**The elastic constant C44, Poisson's ratio, elastic constant C33 and density of crystals that contain nitrogen, calculated**

This table holds elastic constant C44, Poisson's ratio, elastic constant C33 and density of 15 crystals that contain nitrogen, all worked out by calculation in Quantum ESPRESSO with PBEsol.

| crystal | structure | C44 (GPa) | Poisson's ratio | C33 (GPa) | density (g/cm³) |
|---|---|---|---|---|---|
| SrZnNF | P4/nmm | 13.5 | 0.3497 | 157 | 5.545 |
| Ba2HN | R-3m | 19.7 | 0.2570 | 56 | 5.178 |
| HfTiN2O | I4mm | 22.4 | 0.3815 | 269 | 5.787 |
| CaHfN2 | P4/nmm | 29.2 | 0.4083 | 199 | 6.583 |
| Al2InAs2N | I-4m2 | 38.9 | 0.3194 | 92 | 4.851 |
| WN | wurtzite | 59.6 | 0.3894 | 704 | 14.202 |
| Y2ScInN4 | R3m | 94.9 | 0.2519 | 341 | 6.263 |
| Zr3MoN4 | P-6m2 | 96.9 | 0.3182 | 499 | 7.877 |
| ScGaIn2N4 | R-3m | 98.5 | 0.2695 | 385 | 7.289 |
| InAlN2 | P-4m2 | 110.0 | 0.2962 | 223 | 5.535 |
| TiNbN2 | P4/mmm | 129.7 | 0.2686 | 707 | 7.044 |
| TaMoN | P4/nmm | 148.6 | 0.2634 | 566 | 13.285 |
| ZrTaCN | P4/mmm | 153.7 | 0.2350 | 625 | 10.896 |
| Al4InN5 | R-3m | 156.6 | 0.2045 | 584 | 5.322 |
| TaWN | P4/nmm | 158.1 | 0.2673 | 585 | 17.115 |

As a rule, though with exceptions, a crystal with a higher elastic constant C33 here also has a higher elastic constant C44. Not every pair follows the tendency. WN has a higher elastic constant C33 than InAlN2 (704 GPa and 223 GPa), but its elastic constant C44 is lower (59.6 GPa and 110.0 GPa).

The same holds for TiNbN2 compared with Al4InN5. The elastic constant C33 of TiNbN2, 707 GPa, is higher than the 584 GPa of Al4InN5, yet its elastic constant C44, 129.7 GPa, is lower than 156.6 GPa. For WN and TiNbN2 the elastic constant C33 is nearly equal, 704 GPa against 707 GPa, whilst the elastic constant C44 is 59.6 GPa against 129.7 GPa. Of the crystals listed, TaWN has the highest elastic constant C44 (158.1 GPa). The lowest belongs to SrZnNF (13.5 GPa). Among the crystals, the 3 that contain tantalum average 153.5 GPa in elastic constant C44. The others average 72.5 GPa.